**Values of substitution energy, distance to the site's neighbours and change in volume per atom for point defects in crystals that contain germanium**

For 9 point defects in crystals that contain germanium, the table gives the substitution energy, distance to the site's neighbours and change in volume per atom, all calculated in the unnamed plane-wave code at the PBE level.

| crystal | crystal structure | defect | substitution energy (eV) | mean distance to neighbours (Å) | change in volume (%) |
|---|---|---|---|---|---|
| Co4SiGe3 | R3 | Sb-doped, cell of 32 atoms | 1.84 | 2.7320 | 2.795 |
| Ni3PtSi2Ge2 | Amm2 | Al-doped, cell of 32 atoms | 1.71 | 2.6915 | 2.458 |
| Si4Ge5Pb | I-4m2 | As-doped, cell of 50 atoms | 0.48 | 2.4901 | 0.221 |
| Cu2GeSe3 | Imm2 | Bi-doped, cell of 30 atoms | 0.41 | 2.8146 | 2.383 |
| SiGe6 | R-3m | As-doped, cell of 42 atoms | 0.38 | 2.5154 | 0.807 |
| Ru2SiGe | P2_1 | Co-doped, cell of 32 atoms | 0.35 | 2.7172 | −0.785 |
| Si3Ge3Sn2 | Cm | Al-doped, cell of 32 atoms | 0.17 | 2.5072 | −1.213 |
| Nb3Ge | Pm-3n | Mo-doped, cell of 32 atoms | −0.01 | 2.9783 | −0.562 |
| Ga13Ge2 | R-3m | Cl-doped, cell of 30 atoms | −1.04 | 2.4278 | 0.683 |

On the whole, a higher substitution energy goes along with a larger change in volume per atom in this table. Compare Co-doped Ru2SiGe with Cl-doped Ga13Ge2. Although the substitution energy of Co-doped Ru2SiGe is higher (0.35 eV against −1.04 eV), its change in volume per atom is smaller, at −0.785 % against 0.683 %. A further case is As-doped Si4Ge5Pb compared with As-doped SiGe6. With 0.48 eV against 0.38 eV, the substitution energy of As-doped Si4Ge5Pb is higher, yet its change in volume per atom is smaller: 0.221 % for As-doped Si4Ge5Pb and 0.807 % for As-doped SiGe6. At 1.84 eV, the substitution energy of Sb-doped Co4SiGe3 is the highest substitution energy here. The lowest substitution energy is that of Cl-doped Ga13Ge2, at −1.04 eV. On average, the substitution energy is 0.82 eV for the 6 crystals that contain silicon and −0.21 eV for the rest.

The defects are neutral, and their energies are for atoms exchanged with the pure elements.